### Calculated mean nearest-neighbour distance, maximum zone-centre phonon frequency without LO shift and net spin moment per atom for crystals that contain nickel

Calculated mean nearest-neighbour distance, maximum zone-centre phonon frequency without LO shift and net spin moment per atom of 12 crystals that contain nickel. Method PBEsol, program unnamed.

```
crystal             mean nearest-neighbour distance (Å)  max. phonon at Γ, no LO shift (cm⁻¹)  net moment per atom (μB)
Fe2NiPt5 (I4/mmm)                                 2.687                                 233.0                     1.116
MnAlNiAu (Pmmm)                                   2.657                                 323.9                     0.836
InNi3 (Cu3Au type)                                2.604                                 257.5                     0.166
MnNi2Hg (Heusler)                                 2.581                                 228.0                     1.107
AlFeNiIr (Pmmm)                                   2.556                                 350.4                     0.876
Al3CoNiRh (P4mm)                                  2.486                                 396.9                     0.075
CoNi3 (Cu3Au type)                                2.449                                 289.9                     0.913
Fe4Co3Ni (Im-3m)                                  2.425                                 313.1                     2.072
ZrNiO3 (R-3)                                      2.036                                 638.0                     0.400
La2NiSiO6 (P4/mmm)                                1.968                                 797.7                     0.048
BaNi3O4 (Cmmm)                                    1.965                                 611.1                     0.209
Ni3SeO6 (R3)                                      1.909                                 552.0                     0.594
```

Maximum zone-centre phonon frequency without LO shift tends to fall as mean nearest-neighbour distance rises in this table. An exception is MnAlNiAu: its mean nearest-neighbour distance is larger than that of MnNi2Hg (2.657 Å against 2.581 Å), yet its maximum zone-centre phonon frequency without LO shift is higher (323.9 cm⁻¹ against 228.0 cm⁻¹). For the 4 crystals that contain oxygen, the mean maximum zone-centre phonon frequency without LO shift is 649.7 cm⁻¹, compared with 299.1 cm⁻¹ for the rest.